### Calculated degree of spin polarisation near the Fermi level, net spin moment per atom and density of states near the Fermi level, crystals of four elements

Below are degree of spin polarisation near the Fermi level, net spin moment per atom and density of states near the Fermi level for 7 crystals of four elements. All numbers come from our own WC calculations in GPAW 26.7.0. We take structures that were relaxed beforehand with r2SCAN, not with the method of these calculations.

| crystal | structure | degree of spin polarisation (%) | net moment per atom (μB) | DOS within 0.2 eV of the Fermi level (states/eV per atom) |
|---|---|---|---|---|
| MnFeCo2Ni4 | Pmm2 | 15.66 | 1.40 | 0.997 |
| Mg2Co3Pt3C2 | P-4m2 | 25.14 | 0.38 | 0.677 |
| SrCaRu2O6 | P4/mmm | 3.78 | 0.35 | 0.503 |
| CoCu2GeTe4 | I-42m | 43.37 | 0.29 | 0.553 |
| HfTiCr2N2 | Pm | 9.22 | 0.25 | 0.651 |
| LaTiAl2O6 | P-3m1 | 93.96 | 0.10 | 0.378 |
| Sr2TaRuO6 | P4/mmm | 25.82 | 0.10 | 0.288 |

We see a general tendency for a larger net spin moment per atom to go with a higher density of states near the Fermi level. SrCaRu2O6 and HfTiCr2N2 do not fit the tendency. With the larger net spin moment per atom (0.35 μB against 0.25 μB), SrCaRu2O6 still has the lower density of states near the Fermi level (0.503 states/eV per atom against 0.651 states/eV per atom).